## Computed defect formation energy and outward shift of the neighbours of point defects in crystals that contain aluminium

For 14 point defects in crystals that contain aluminium, the defect formation energy and outward shift of the neighbours given here were computed with PET-OMat-S, using UPET.

```
crystal     crystal structure                                                                                     defect  defect formation energy (eV)  mean outward shift of neighbours (Å)
Al2GaBN4                 Fmm2                                                         B-on-Ga antisite, cell of 32 atoms                          −0.5                                −0.279
AlGaSbAs                 P3m1                                                        As-on-Sb antisite, cell of 36 atoms                          −0.7                                −0.139
Al5Mo                    R-3c                                       Al vacancy (next to 9 Al and 3 Mo), cell of 35 atoms                           1.0                                −0.035
Al5Ni2               P6_3/mmc                                       Al vacancy (next to 8 Al and 3 Ni), cell of 27 atoms                           0.7                                −0.024
GaAlN2                   P3m1                                                  N vacancy (site 6 of 6), cell of 47 atoms                           3.1                                −0.011
Al2Ga3P5                  R3m                                           P-on-Ga antisite (site 2 of 3), cell of 30 atoms                           2.6                                −0.008
LaAl3Au                  I4mm                                                               La vacancy, cell of 24 atoms                           3.8                                −0.006
AlGa3InSb5                R3m                                          Al-on-Ga antisite (site 2 of 3), cell of 30 atoms                           0.0                                 0.003
Al2Fe                    Fddd                                                               Fe vacancy, cell of 47 atoms                           1.7                                 0.003
Ti4Al2CN                P-3m1                                                          C-on-N antisite, cell of 32 atoms                           1.7                                 0.007
Al4AsP3                 P-4m2  P-on-Al antisite (next to 4 P), +1.5% biaxial strain in the (001) plane, cell of 32 atoms                           2.8                                 0.014
Al3Rh              Cu3Au type                                                        Al-on-Rh antisite, cell of 32 atoms                           3.2                                 0.035
Al5CuS8                 F-43m                                           S-on-Al antisite (6-fold site), cell of 28 atoms                           4.6                                 0.088
Sc2AlN3                 P-3m1                                                               Al vacancy, cell of 23 atoms                           7.8                                 0.118
```

At 7.8 eV, the defect formation energy of the Al vacancy in Sc2AlN3 is the highest listed, whereas that of the As-on-Sb antisite in AlGaSbAs, at −0.7 eV, is the lowest. Crystals with a higher defect formation energy tend to have a larger outward shift of the neighbours as well, though the trend is not strict. Not every pair follows it, however. For the N vacancy in GaAlN2 the defect formation energy is 3.1 eV and for the Al-on-Ga antisite in AlGa3InSb5 it is 0.0 eV, so the N vacancy in GaAlN2 has the higher defect formation energy, but its outward shift of the neighbours of −0.011 Å is smaller than the 0.003 Å found for the Al-on-Ga antisite in AlGa3InSb5. A similar exception holds for the La vacancy in LaAl3Au compared with the C-on-N antisite in Ti4Al2CN: with 3.8 eV against 1.7 eV, the La vacancy in LaAl3Au has the higher defect formation energy, but its outward shift of the neighbours is smaller, at −0.006 Å as opposed to 0.007 Å for the C-on-N antisite in Ti4Al2CN. Separating out the 5 crystals that contain gallium gives a mean defect formation energy of 0.9 eV for that group and 3.0 eV for the remainder. The energies listed are for neutral defects, with atoms exchanged against the pure elements.